**Calculated maximum gap near the Fermi level and maximum atomic spin moment for aluminium vacancies**

Below, the maximum gap near the Fermi level and maximum atomic spin moment are listed for 9 aluminium vacancies. These values were obtained from calculations with r2SCAN in VASP. Structural relaxation had been carried out beforehand with PBEsol.

```
crystal    crystal structure                                                                defect  max. gap near the Fermi level (eV)  max. spin moment of an atom (μB)
Al3InN4                 P3m1                            Al vacancy (site 2 of 3), cell of 31 atoms                                 0.7                               0.5
Al4InSb5                 R3m                            Al vacancy (site 3 of 4), cell of 29 atoms                                 0.7                               0.1
Al2CdS4                  I-4                            Al vacancy (site 1 of 2), cell of 34 atoms                                 1.4                               0.1
Al2CuO4                 Imma                            Al vacancy (4-fold site), cell of 27 atoms                                 2.5                               0.9
Al5GaN6                 P31m                            Al vacancy (site 2 of 2), cell of 35 atoms                                 2.8                               0.5
AlBN2                   P3m1  Al vacancy, −1% biaxial strain in the (0001) plane, cell of 35 atoms                                 3.4                               0.6
ScAl2GaO6                 Cm                            Al vacancy (site 2 of 2), cell of 29 atoms                                 3.5                               0.7
Li2AlGaO4               C2/m                                          Al vacancy, cell of 31 atoms                                 5.1                               0.4
Al3GaO6                   R3                            Al vacancy (site 3 of 3), cell of 39 atoms                                 5.1                               0.4
```

Within this table, the maximum gap near the Fermi level gives no clear indication of the maximum atomic spin moment.